**Results for crystals that contain ruthenium: minimum optical phonon frequency, elastic constant C44 and longitudinal speed of sound**

Runs with r2SCAN in the unnamed plane-wave code give the minimum optical phonon frequency, elastic constant C44 and longitudinal speed of sound of 13 crystals that contain ruthenium shown below.

| crystal | min. optical phonon at Γ (cm⁻¹) | C44 (GPa) | longitudinal speed of sound (km/s) |
|---|---|---|---|
| PtRhRu2 (I4/mmm) | 152.3 | 226 | 6.10 |
| Al4Ni3Ru (P4/mmm) | 164.9 | 135 | 7.03 |
| Ta3Ru2W (P4/mmm) | 81.8 | 98 | 4.97 |
| Ti2TaRu3 (P4/mmm) | 95.9 | 95 | 5.97 |
| TaAlNiRu (P4mm) | 132.6 | 85 | 5.15 |
| Zr3RuN4 (I4/mmm) | -99.1 | 84 | 7.36 |
| ZrPtRuSi2 (I-4m2) | 105.9 | 83 | 6.02 |
| Zr2RuB (P6_3/mmc) | 66.0 | 70 | 5.33 |
| Ta3GaRu2 (P4/mmm) | 65.0 | 68 | 4.71 |
| Zr2RuN (P6_3/mmc) | 50.5 | 58 | 6.21 |
| TaNb2Ru3 (P4/mmm) | -109.9 | 52 | 5.33 |
| AgRh2Ru (P3m1) | 62.9 | 46 | 5.20 |
| RuWGe2 (Heusler) | 37.9 | 18 | 4.63 |

Of all entries, PtRhRu2 has the highest elastic constant C44, 226 GPa, and RuWGe2 the lowest, 18 GPa. Crystals with a higher minimum optical phonon frequency tend to have a higher elastic constant C44 as well. Compare Ta3GaRu2 with Zr3RuN4: the minimum optical phonon frequency of Ta3GaRu2 is higher at 65.0 cm⁻¹ (against -99.1 cm⁻¹), but its elastic constant C44 of 68 GPa is lower than the 84 GPa of Zr3RuN4. Compare also TaAlNiRu with Ta3Ru2W: the higher minimum optical phonon frequency belongs to TaAlNiRu at 132.6 cm⁻¹, against 81.8 cm⁻¹ for Ta3Ru2W, yet TaAlNiRu has the lower elastic constant C44, 85 GPa against 98 GPa. The table lists imaginary frequencies as negative numbers. Where one appears, the structure is not stable in this form.